Computed change in volume per atom, distance to the site's neighbours and substitution energy across point defects in crystals that contain phosphorus

Calculations with MACE 0.3.16 at the MACE-MPA-0 level have now been completed for 14 point defects in crystals that contain phosphorus, and the table gives their change in volume per atom, distance to the site's neighbours and substitution energy.

```
crystal     crystal structure                                                              defect  change in volume (%)  mean distance to neighbours (Å)  substitution energy (eV)
GaInP2                   P3m1                                          Si-doped, cell of 32 atoms                  -2.3                            2.327                     0.394
In6As5P                  P3m1                                           C-doped, cell of 48 atoms                  -2.1                            2.292                     2.881
In2SbP                    R3m                                          Se-doped, cell of 28 atoms                  -1.2                            2.771                    -0.747
TaNb3P4                    C2                                           O-doped, cell of 32 atoms                  -0.9                            2.413                     0.317
Nb6As5P                    C2                                           S-doped, cell of 36 atoms                  -0.6                            2.577                    -0.119
AlGa5P3N3                P3m1                                           C-doped, cell of 36 atoms                  -0.2                            2.096                     2.148
NaSnP                  Cmc2_1  S-doped, +1% biaxial strain in the (10-10) plane, cell of 24 atoms                  -0.2                            2.837                    -0.803
GaB2P3                  I-4m2                                          Si-doped, cell of 30 atoms                   0.1                            1.980                     0.816
Al2SbP                  P-4m2                                          Sn-doped, cell of 32 atoms                   0.1                            2.637                     0.775
Ba3P                 P6_3/mcm                                           K-doped, cell of 24 atoms                   0.2                            3.342                     0.459
TiP2O7                   Pa-3                                          Ge-doped, cell of 40 atoms                   1.6                            1.731                     3.209
Li3PO4                 Pmn2_1                                          Si-doped, cell of 32 atoms                   1.8                            1.653                     1.014
Al2GaIn2P5                R3m                                          Sb-doped, cell of 30 atoms                   2.2                            2.639                     0.625
Zn2SiGeP4                 I-4                                          Sn-doped, cell of 32 atoms                   2.5                            2.504                     0.827
```

Ranked by distance to the site's neighbours, K-doped Ba3P stands at the top with 3.342 Å and Si-doped Li3PO4 at the bottom with 1.653 Å. With some exceptions, the crystals whose distance to the site's neighbours is larger show a lower substitution energy. The trend does not hold for Sn-doped Al2SbP and Si-doped GaInP2. Although Sn-doped Al2SbP has the larger distance to the site's neighbours (2.637 Å against 2.327 Å), its substitution energy is higher: 0.775 eV against 0.394 eV. In the comparison of K-doped Ba3P with S-doped Nb6As5P, we found a further exception. Here K-doped Ba3P has the larger distance to the site's neighbours (3.342 Å versus 2.577 Å for S-doped Nb6As5P), and still its substitution energy is higher (0.459 eV versus -0.119 eV). Here the defects carry no charge, and the energies assume exchange of atoms with the pure elements.